# Calculated outward shift of the neighbours and defect formation energy of point defects in crystals that contain molybdenum

This table collects calculated outward shift of the neighbours and defect formation energy for 12 point defects in crystals that contain molybdenum, obtained with PET-OMat-S in UPET.

```
crystal    crystal structure                                              defect  mean outward shift of neighbours (Å)  defect formation energy (eV)
Pd4Mo                   R-3m                 Pd-on-Mo antisite, cell of 35 atoms                                 0.017                          −0.4
WMo3N4                 P-6m2          Mo vacancy (site 2 of 2), cell of 31 atoms                                 0.006                          −0.1
TiMo               CsCl type                 Ti-on-Mo antisite, cell of 32 atoms                                 0.068                           0.0
CrMoC2                 P-3m1                 Mo-on-Cr antisite, cell of 36 atoms                                 0.055                           0.0
NbMoN2                 P-6m2                 Mo-on-Nb antisite, cell of 36 atoms                                −0.026                           1.4
W2MoN3                  P3m1           N vacancy (site 5 of 6), cell of 47 atoms                                −0.152                           1.6
W3MoSi7Ge                 Pm          Si vacancy (site 6 of 7), cell of 23 atoms                                 0.000                           2.3
WMoC2                   Pmm2  C vacancy (next to 4 Mo and 2 W), cell of 31 atoms                                 0.015                           2.4
GaMo3                  Pm-3n                        Ga vacancy, cell of 31 atoms                                −0.040                           3.2
MoSi2C3                 P3m1    C-on-Si antisite (site 1 of 4), cell of 48 atoms                                −0.198                           3.7
TaW6Mo                  R-3m                        Mo vacancy, cell of 31 atoms                                −0.029                           3.7
GaMo4Se8               F-43m   Mo-on-Se antisite (4-fold site), cell of 26 atoms                                −0.097                           4.0
```

The outward shift of the neighbours ranges from −0.198 Å for the C-on-Si antisite in MoSi2C3 to 0.068 Å for the Ti-on-Mo antisite in TiMo. As a tendency, the outward shift of the neighbours and the defect formation energy move in opposite directions. The C vacancy in WMoC2 and the Mo-on-Nb antisite in NbMoN2 are one exception to this tendency: the C vacancy in WMoC2 has the larger outward shift of the neighbours (0.015 Å against −0.026 Å), yet its defect formation energy is higher (2.4 eV against 1.4 eV). The Mo vacancy in TaW6Mo and the N vacancy in W2MoN3 also depart from the tendency. Although the Mo vacancy in TaW6Mo has the larger outward shift of the neighbours of the two (−0.029 Å against −0.152 Å), its defect formation energy of 3.7 eV is higher than the 1.6 eV found for the N vacancy in W2MoN3.

The defects considered here are neutral. Defect energies are given for exchange of atoms with the pure elements.